What follows is a table of 13 crystals that contain yttrium. The maximum zone-centre phonon frequencies without LO shift in it were calculated at the PET-OMAD-S level with UPET. The mean atomic mass is listed for reference. It is fixed by the composition, not computed.

| crystal | structure | max. phonon at Γ, no LO shift (cm⁻¹) | mean atomic mass (u) |
|---|---|---|---|
| YCdPb | half-Heusler | 147.89 | 136.17 |
| YPtBi | half-Heusler | 164.83 | 164.32 |
| Y3Mg2Al | P-3m1 | 235.01 | 57.05 |
| Y3TlC | Pm-3m | 327.61 | 96.62 |
| LuYGaN3 | Imm2 | 560.38 | 62.60 |
| YScIn2N4 | Pm | 607.83 | 52.44 |
| YSc3In3N7 | R3m | 612.59 | 47.59 |
| YSc2In2N5 | R-3m | 615.13 | 47.85 |
| YSc3Ga3N7 | R3m | 652.31 | 37.93 |
| YSc4AlN6 | C2 | 661.94 | 31.65 |
| YSc7N8 | Cmmm | 662.90 | 32.23 |
| YGa3In2N6 | P3m1 | 702.74 | 50.98 |
| YAl2Ga3N6 | P3m1 | 752.25 | 36.34 |

The highest maximum zone-centre phonon frequency without LO shift in the table belongs to YAl2Ga3N6 (752.25 cm⁻¹). The lowest belongs to YCdPb (147.89 cm⁻¹). There is a general tendency for the mean atomic mass to be lower when the maximum zone-centre phonon frequency without LO shift is higher, but it is a tendency, not a strict rule. YGa3In2N6 and YSc3Ga3N7 go against the trend. The maximum zone-centre phonon frequency without LO shift is higher for YGa3In2N6 (702.74 cm⁻¹ versus 652.31 cm⁻¹), but the mean atomic mass of YGa3In2N6 (50.98 u) is higher than that of YSc3Ga3N7 (37.93 u). Splitting the table helps here: 9 crystals contain nitrogen, with a mean maximum zone-centre phonon frequency without LO shift of 647.56 cm⁻¹, while the others average 218.84 cm⁻¹.